# Computed elastic constant C44, elastic constant C12, Debye temperature and Young's modulus of crystals that contain sulfur

The values of elastic constant C44, elastic constant C12, Debye temperature and Young's modulus below were calculated, not measured. They cover 12 crystals that contain sulfur and were obtained with PET-OMat-S+D3(BJ) in UPET.

| crystal | C44 (GPa) | C12 (GPa) | elastic Debye temperature (K) | Young's modulus (GPa) |
|---|---|---|---|---|
| Li2S (antifluorite) | 38 | 24 | 612.38 | 87 |
| LuVS4 (I4_1/amd) | 25 | 24 | 270.87 | 61 |
| Cd2TeS (P-4m2) | 17 | 30 | 170.22 | 36 |
| Cu3SbS3 (R3c) | 29 | 36 | 232.72 | 49 |
| Mg4Te2SeS (P-42m) | 18 | 42 | 217.59 | 36 |
| Zn4Te2SeS (P-42m) | 32 | 47 | 246.11 | 64 |
| Zn4TeSe2S (P-42m) | 38 | 49 | 265.37 | 70 |
| CdZnS2 (P3m1) | 18 | 50 | 260.10 | 58 |
| Cd6SeS5 (P-62m) | 8 | 61 | 196.47 | 44 |
| LaScB2S6 (R-3) | 12 | 63 | 233.58 | 32 |
| AlIn3S6 (R3) | 23 | 72 | 305.92 | 77 |
| AlGaIn2S6 (R3) | 20 | 72 | 310.42 | 74 |

The Debye temperature ranges from 170.22 K for Cd2TeS to 612.38 K for Li2S. Where the Young's modulus is higher, the Debye temperature is usually higher too. One exception involves Cd6SeS5 and LaScB2S6. Of the two, Cd6SeS5 has the higher Young's modulus, 44 GPa to 32 GPa. Its Debye temperature, at 196.47 K, is lower than the 233.58 K of LaScB2S6.